## Net spin moments per atom for a set of crystals of space group R3

For 6 crystals of space group R3, the table gives the net spin moments per atom as calculated with MS2 in VASP. The crystal structures had been relaxed with PBE beforehand. The mean atomic mass comes from the formula alone, not from the calculations.

| crystal | net moment per atom (μB) | mean atomic mass (u) |
|---|---|---|
| ScFe2RuO6 | 0.10 | 35.37 |
| TiFe2RuO6 | 0.18 | 35.66 |
| SrMnFeAsO6 | 0.20 | 36.93 |
| SrFeReAsO6 | 0.20 | 50.06 |
| Fe2RuBiO6 | 0.16 | 51.77 |
| CeTaPb2O6 | 0.10 | 83.15 |

The mean atomic mass does not follow the net spin moment per atom in any evident way in this table.